# Table of band gaps for crystals of space group Pm that contain boron

SIESTA was used to calculate the band gaps of 7 crystals of space group Pm that contain boron with RPBE, and the results were entered in the table. The geometries used here came from an earlier relaxation with PBE. The mean atomic mass came from the formula alone and needed no calculation.

| crystal | mean atomic mass (u) | band gap (eV) |
|---|---|---|
| Al4B4P3N5 | 20 | 0.00 |
| Al2BP3 | 26 | 1.00 |
| Al3GaB2P6 | 30 | 0.98 |
| AlGaBP3 | 33 | 0.98 |
| Fe3CoB4 | 34 | 0.00 |
| AlGa3B2P6 | 37 | 0.93 |
| Ga2BP3 | 41 | 0.86 |

No clear relation between the mean atomic mass and the band gap appeared in this table. Divided into the 4 crystals that contain gallium and the remaining ones, the table gave mean values of band gap of 0.94 eV and 0.33 eV.

The band gaps from RPBE were likely to be smaller than measured ones, which is usual for this method. The calculations did not settle whether each of these crystals can be made. Some of them exist only on paper.